All values below are calculated results, not measurements: elastic constant C44, bulk modulus and shear modulus of 11 crystals of three elements, obtained with r2SCAN using the unnamed plane-wave code.

```
crystal         structure  C44 (GPa)  bulk modulus (GPa)  shear modulus (GPa)
Ta2WN3                R32        186                 373                217.4
HfTiC2             P4/mmm        182                 247                190.1
B2PN                P-4m2        251                 231                222.8
LaRu3B2            P6/mmm         98                 222                102.1
ScGa3O6                R3         84                 216                 92.1
Nb2CuRu            I4/mmm        100                 211                 45.9
Fe6Ge2C             P-62m        115                 190                 76.3
Mg2Ni3B              R-3m         64                 152                 83.0
CdSiAs2             I-42d         48                  68                 34.7
InCuSe2             P-4m2         32                  62                 23.3
RbGeI3   cubic perovskite          9                  20                 12.0
```

There is a positive tendency between shear modulus and bulk modulus. Where the shear modulus is higher, the bulk modulus is mostly higher too. The tendency breaks for Mg2Ni3B and Nb2CuRu. Although the shear modulus of Mg2Ni3B (83.0 GPa) is higher than that of Nb2CuRu (45.9 GPa), the bulk modulus of Mg2Ni3B (152 GPa) is lower than that of Nb2CuRu (211 GPa). The shear modulus of B2PN is the highest in the set (222.8 GPa), and that of RbGeI3 is the lowest (12.0 GPa).